### Elemental crystals: longitudinal speed of sound, Poisson's ratio and elastic constant C33

We calculated longitudinal speed of sound, Poisson's ratio and elastic constant C33 for 12 elemental crystals. All values come from r2SCAN calculations carried out in GPAW.

| crystal | longitudinal speed of sound (km/s) | Poisson's ratio | C33 (GPa) |
|---|---|---|---|
| Tl (hcp) | 1.84 | 0.43 | 57.90 |
| Pb (hcp) | 2.22 | 0.41 | 53.74 |
| Sn (I4/mmm) | 3.02 | 0.40 | 81.41 |
| Cu (hcp) | 5.04 | 0.35 | 285.84 |
| Al (hcp) | 6.85 | 0.34 | 141.61 |
| Al (P6_3/mmc) | 7.14 | 0.32 | 135.97 |
| Zr (P6/mmm) | 5.02 | 0.28 | 209.65 |
| Si (I4/mmm) | 8.44 | 0.26 | 198.70 |
| Ti (P6/mmm) | 6.79 | 0.25 | 273.76 |
| Te (P3_121) | 2.37 | 0.22 | 62.61 |
| Si (P6_3/mmc) | 8.98 | 0.22 | 224.74 |
| C (I4/mmm) | 17.38 | 0.11 | 1257.58 |

Among these crystals, Tl has the highest Poisson's ratio, 0.43, and C has the lowest, 0.11. On the whole, longitudinal speed of sound and Poisson's ratio move in opposite directions here: where the longitudinal speed of sound is higher, the Poisson's ratio is mostly lower. The comparison of Al (hcp) with Te runs against the tendency: the longitudinal speed of sound of Al (hcp) is higher (6.85 km/s against 2.37 km/s), whereas its Poisson's ratio is higher (0.34 against 0.22).